The table lists basal-plane phonon-limited resistivity at 300 K, electron–phonon coupling constant, lattice parameter a and Young's modulus for 9 crystals of space group P6_3/mmc that contain nitrogen. All values were calculated with PBEsol in the unnamed code.

| crystal | basal-plane phonon-limited resistivity at 300 K (μΩ cm) | electron–phonon coupling λ | a (Å) | Young's modulus (GPa) |
|---|---|---|---|---|
| Ti2AlN | 17 | 0.27 | 2.965 | 302 |
| Hf2AlN | 17 | 0.30 | 3.167 | 280 |
| Hf2InN | 22 | 0.33 | 3.213 | 241 |
| Zr2AlN | 22 | 0.34 | 3.222 | 248 |
| Ti3AlN2 | 51 | 0.43 | 2.969 | 327 |
| Ti3GaN2 | 62 | 0.52 | 2.983 | 321 |
| Ti3InN2 | 64 | 0.54 | 3.034 | 295 |
| Zr2RuN | 38 | 0.58 | 3.169 | 224 |
| HfNbN2 | 60 | 1.30 | 3.062 | 371 |

The highest Young's modulus is that of HfNbN2, at 371 GPa. The lowest Young's modulus is that of Zr2RuN, at 224 GPa. A higher Young's modulus mostly goes with a smaller lattice parameter a in this table. Compare HfNbN2 with Ti2AlN. HfNbN2 has the higher Young's modulus (371 GPa against 302 GPa), but its lattice parameter a is larger (3.062 Å against 2.965 Å). Zr2AlN and Zr2RuN do not follow the trend either. The Young's modulus of Zr2AlN (248 GPa) is higher than that of Zr2RuN (224 GPa), but the lattice parameter a of Zr2AlN (3.222 Å) is larger than the lattice parameter a of Zr2RuN (3.169 Å). The series Ti2AlN 302 GPa, Zr2AlN 248 GPa, Hf2AlN 280 GPa replaces one element by the next one down its group. The Young's modulus goes up at some steps and down at others.